None of the numbers below were measured. The density of states near the Fermi level and Fermi velocity of these 11 crystals of space group P4/mmm were calculated with r2SCAN in Quantum ESPRESSO. The atomic positions and cell shapes come from an earlier relaxation with PBEsol. One property here is not a result of the calculations at all: the mean atomic mass follows from the formula alone.

```
crystal  mean atomic mass (u)  DOS within 0.2 eV of the Fermi level (states/eV per atom)  mean Fermi velocity (×10⁵ m/s)
ZrNbCN                  52.54                                                      0.348                             8.1
NbW3                   161.11                                                      0.368                             8.1
ZrMoC2                  52.80                                                      0.394                             6.7
BaMnAu2                146.55                                                      0.645                             5.1
WMo3                   117.92                                                      0.479                             5.0
TiRu2Mo                 86.49                                                      0.683                             4.7
Fe2CoRh                 68.38                                                      0.467                             4.2
CoRuSi2                 54.04                                                      0.426                             4.2
TaNbRu2                119.00                                                      0.823                             4.1
NiW                    121.27                                                      0.894                             4.0
Fe2CoNi                 57.33                                                      0.829                             3.7
```

NiW has the highest density of states near the Fermi level in the table, at 0.894 states/eV per atom, and ZrNbCN the lowest, at 0.348 states/eV per atom. The density of states near the Fermi level generally moves against the Fermi velocity. Crystals with a higher Fermi velocity mostly show a lower density of states near the Fermi level, even if not all of them do. BaMnAu2 and CoRuSi2 go against this trend. BaMnAu2 has the higher Fermi velocity (5.1 ×10⁵ m/s against 4.2 ×10⁵ m/s), yet its density of states near the Fermi level is higher, at 0.645 states/eV per atom against 0.426 states/eV per atom.